Here are 9 crystals of space group I-4 that contain sulfur with their density, volume per atom and formation energy. Every value comes from a PET-MAD-S 1.6 calculation in UPET 0.3.1.

| crystal | density (g/cm³) | volume per atom (Å³) | formation energy (eV/atom) |
|---|---|---|---|
| InTlAg2S4 | 5.474 | 25.1 | −0.4233 |
| Al2CdS4 | 3.076 | 22.7 | −1.1935 |
| ZnAg2GeS4 | 4.656 | 21.5 | −0.5128 |
| Ga2AgAuS4 | 5.567 | 21.3 | −0.5592 |
| MgZn4S5 | 3.674 | 20.2 | −1.1474 |
| Cu2ZnSnS4 | 4.589 | 19.9 | −0.6030 |
| Ga2CuAuS4 | 5.519 | 19.9 | −0.5917 |
| Li2ZnSiS4 | 2.527 | 19.3 | −1.2071 |
| GaAg2BS4 | 4.681 | 18.8 | −0.5128 |

InTlAg2S4 has the highest formation energy in the table, −0.4233 eV/atom, while Li2ZnSiS4 has the lowest, −1.2071 eV/atom. Sort by formation energy and the density mostly climbs along, though a few crystals step out of line. The trend fails for ZnAg2GeS4 and Ga2CuAuS4. ZnAg2GeS4 leads in formation energy, −0.5128 eV/atom to −0.5917 eV/atom, and yet its density of 4.656 g/cm³ is lower than the 5.519 g/cm³ of Ga2CuAuS4. The same thing happens with InTlAg2S4 and Ga2AgAuS4. InTlAg2S4 has the higher formation energy of the two, −0.4233 eV/atom compared with −0.5592 eV/atom, and still its density of 5.474 g/cm³ is lower than that of Ga2AgAuS4, which is 5.567 g/cm³. Averaged over the 4 crystals that contain silver, the formation energy is −0.5020 eV/atom, against −0.9485 eV/atom for the rest.